Listed here are 20 crystals of four elements with their volume per atom and density of states near the Fermi level, each obtained from a PBE calculation in CP2K 2026.2.

| crystal | structure | volume per atom (Å³) | DOS within 0.2 eV of the Fermi level (states/eV per atom) |
|---|---|---|---|
| TiNi3Ru3W | Pmm2 | 13.18 | 1.0 |
| YCu2PS2 | I4/mmm | 20.90 | 0.9 |
| TiCoNiSi2 | I-4m2 | 12.88 | 0.8 |
| NbWSiC | R3m | 13.69 | 0.8 |
| Mo3Ge2PbC2 | Cmm2 | 19.18 | 0.7 |
| ZrSeSN2 | I-4m2 | 16.37 | 0.6 |
| AlCdNi6C2 | P4/mmm | 11.18 | 0.6 |
| ZnAlNi6C2 | P4/mmm | 10.81 | 0.5 |
| Lu2CoIrC2 | Pmmm | 15.01 | 0.5 |
| CaScAgN2 | R3m | 15.52 | 0.4 |
| CaOsSeO2 | P4/mmm | 16.75 | 0.4 |
| TiNbAsC | R3m | 14.09 | 0.4 |
| ZrSi3Ge2C2 | P3m1 | 15.13 | 0.3 |
| Al3NiPtIr | P4mm | 13.52 | 0.3 |
| Nb2MoCN2 | P-6m2 | 10.85 | 0.3 |
| HfNb3WC5 | R3m | 11.24 | 0.3 |
| HfSi3Ge2C2 | P3m1 | 15.05 | 0.3 |
| TaWSi3Ge | Amm2 | 14.59 | 0.2 |
| Ga2B3Sb2N3 | Cm | 13.76 | 0.2 |
| AlGa3PN3 | P3m1 | 13.63 | 0.1 |

Among these crystals, YCu2PS2 has the largest volume per atom (20.90 Å³) and ZnAlNi6C2 the smallest (10.81 Å³). As far as this table goes, knowing the volume per atom says little about the density of states near the Fermi level.

Of the crystals listed, 5 contain nickel. Their mean volume per atom is 12.31 Å³, while the remaining ones average 15.05 Å³. With almost equal volumes per atom, 13.69 Å³ for NbWSiC and 13.63 Å³ for AlGa3PN3, the two still differ in density of states near the Fermi level: 0.8 states/eV per atom against 0.1 states/eV per atom.